This table holds 15 films that contain selenium. Each row gives the band gap and electron affinity, calculated with PBEsol in VASP.

| crystal | crystal structure | film | band gap (eV) | electron affinity (eV) |
|---|---|---|---|---|
| Cd3TeSeS(11-20) | P3m1 | 4.3 Å | 2.01 | 3.659 |
| Cd5Te4Se(11-20) | R3m | 4.5 Å | 1.95 | 3.497 |
| Mg5Zn5Se6O4(11-20) | – | 10 Å, O at the surface | 1.72 | 3.701 |
| AlAgSe2(110) | I-42d | 10.4 Å | 1.66 | 4.146 |
| Zn5Se2S3(100) | C2 | 8.6 Å | 1.50 | 4.206 |
| CdSe(110) | zinc blende | 6.5 Å | 1.46 | 4.163 |
| Hf3Se2O4(101) | – | 9 Å, Se at the surface | 1.31 | 4.519 |
| NaSbTeSe(11-20) | R3m | 8.4 Å | 0.98 | 3.520 |
| AlGaSe3(010) | Cm | 3.8 Å | 0.92 | 4.264 |
| Sn2SeS(100) | Pmn2_1 | 4.1 Å | 0.81 | 4.051 |
| Mg3ZnSe4(11-20) | R-3m | 9.6 Å | 0.72 | 4.171 |
| Zr2SeO3(100) | – | 10 Å, Se at the surface | 0.62 | 5.079 |
| HgSe(10-10) | wurtzite | 7.5 Å | 0.54 | 4.751 |
| PdSeS(010) | P2_1/c | 5.8 Å | 0.53 | 4.661 |
| Cu2SiSeS2(010) | Imm2 | 11.0 Å | 0.40 | 4.170 |

The table shows a trend. The electron affinity is usually smaller in crystals whose band gap is larger. An exception is Zn5Se2S3(100) against Sn2SeS(100): Zn5Se2S3(100) has the larger band gap of the two (1.50 eV against 0.81 eV), yet its electron affinity of 4.206 eV is larger than that of Sn2SeS(100) (4.051 eV). The band gap ranges from 0.40 eV for Cu2SiSeS2(010) to 2.01 eV for Cd3TeSeS(11-20).